# On the distance to the site's neighbours and change in volume per atom of point defects in crystals that contain nitrogen

Calculations with UPET at the PET-MAD-S 1.6 level furnish the distance to the site's neighbours and change in volume per atom of the 18 point defects in crystals that contain nitrogen collected in the following table.

```
crystal    crystal structure                                           defect  mean distance to neighbours (Å)  change in volume (%)
GaInN2                   R3m                       Zn-doped, cell of 28 atoms                           2.0147                −1.917
YSc2In2N5                R3m                                         16.7% Ti                           2.1773                −0.666
Ta3CN2                   R32                       Mo-doped, cell of 24 atoms                           2.2216                −0.603
YInN2                 P4/mmm                       Ti-doped, cell of 32 atoms                           2.2379                −0.552
ZrTiN2                  C2/m                                         11.1% Hf                           2.2153                −0.267
ZrTaN2                 P-6m2                       Hf-doped, cell of 36 atoms                           2.2644                −0.233
TiTaNb2N4               P3m1  25% C, +1.5% biaxial strain in the (0001) plane                           2.1545                −0.106
Zr2HfN3                P-3m1                                         11.1% Na                           2.3511                 0.002
B2PN                    P3m1                       Si-doped, cell of 48 atoms                           1.9227                 0.009
InAlN2                Pmn2_1                                          12.5% O                           2.0574                 0.184
Zr2HfTiN4               Cmmm                                          12.5% C                           2.2245                 0.873
Sc2GaN3               Cmc2_1                       Cd-doped, cell of 36 atoms                           2.3261                 1.026
Ta2Mo2CN               I-4m2                       Sb-doped, cell of 30 atoms                           2.3782                 1.503
CuCSN                    R3m                       Se-doped, cell of 32 atoms                           1.8164                 1.660
Zn2PN3                Cmc2_1                                         8.33% Sb                           1.9559                 1.981
Zr4Al2CN               P-3m1                        P-doped, cell of 32 atoms                           2.4433                 2.202
BN                  wurtzite                       Ga-doped, cell of 72 atoms                           1.7971                 2.333
Ti2CN                   Pmmm                                         16.7% Zr                           2.2018                 4.821
```

No evident connection between the change in volume per atom and the distance to the site's neighbours emerges from these values. The extremes of change in volume per atom are found in Ti2CN with 16.7% Zr (4.821 %) and Zn-doped GaInN2 (−1.917 %).